### Crystals that contain titanium compared by formation energy and mean nearest-neighbour distance

Calculated values only: formation energy and mean nearest-neighbour distance of 8 crystals that contain titanium, obtained with CP2K at the LDA level. Mean atomic mass follows from the chemical formula alone and is given for comparison.

```
crystal	structure	formation energy (eV/atom)	mean atomic mass (u)	mean nearest-neighbour distance (Å)
Ti2GeO2	I-4m2	-1.769	40.07	1.96
LaTiSnO6	I-4	-2.609	44.61	1.99
Ti4CN	I-4m2	-1.174	36.25	2.04
Zr3TiSe2O6	Pm	-2.963	47.96	2.09
ZrTiN2	C2/m	-2.211	41.78	2.13
Zr2Ti2Si3Ge	Pm	-0.852	54.38	2.52
TiSe2	P4_2/nmc	-0.810	68.60	2.53
TiSn3Te3SeS4	Cm	-0.491	82.83	2.58
```

The formation energy ranges from -2.963 eV/atom for Zr3TiSe2O6 to -0.491 eV/atom for TiSn3Te3SeS4. A higher formation energy tends to come with a larger mean nearest-neighbour distance in this set. Compare Ti2GeO2 with Zr3TiSe2O6. The formation energy of Ti2GeO2 is -1.769 eV/atom, that of Zr3TiSe2O6 -2.963 eV/atom, and yet the mean nearest-neighbour distance of Ti2GeO2 (1.96 Å) is smaller than that of Zr3TiSe2O6 (2.09 Å). Ti4CN is a further exception: its formation energy of -1.174 eV/atom is higher than the -2.211 eV/atom of ZrTiN2, yet its mean nearest-neighbour distance, 2.04 Å, is smaller than that of ZrTiN2 (2.13 Å). Mean formation energy: -2.447 eV/atom for the 3 crystals that contain oxygen, -1.108 eV/atom for all others.